Calculations with r2SCAN in the unnamed code give the change in volume per atom and distance to the site's neighbours of the 12 point defects in crystals that contain oxygen collected in the table.

| crystal | crystal structure | defect | change in volume (%) | mean distance to neighbours (Å) |
|---|---|---|---|---|
| Ga2O3 | C2/m | 25% Ni | -2.06 | 1.964 |
| In2O3 | R-3c | Fe-doped, cell of 40 atoms | -1.27 | 2.087 |
| BaNb4O6 | P4/mmm | Sr-doped, cell of 44 atoms | -0.58 | 2.883 |
| TiO2 | I4_1/amd | 5.56% Pd | 0.29 | 1.981 |
| Ta2O5 | Pmmn | 12.5% Sn | 0.91 | 2.048 |
| CaSO4 | Cmcm | In-doped, cell of 48 atoms | 0.95 | 2.515 |
| CoPtO2 | R-3m | 25% Ni | 0.99 | 1.952 |
| Y2Si2O7 | C2/m | V-doped, cell of 33 atoms | 1.78 | 1.779 |
| ScVO4 | I4_1/amd | W-doped, cell of 36 atoms | 1.83 | 1.765 |
| Mg2ZnO3 | P-3m1 | F-doped, cell of 24 atoms | 3.40 | 2.239 |
| SnO2 | rutile | 6.25% As | 6.98 | 2.443 |
| BiVO4 | I4_1/a | 6.25% Cl | 7.95 | 2.343 |

The largest change in volume per atom in the table belongs to BiVO4 with 6.25% Cl, at 7.95 %, and the smallest to Ga2O3 with 25% Ni, at -2.06 %. In this table, change in volume per atom and distance to the site's neighbours show no clear relation to each other.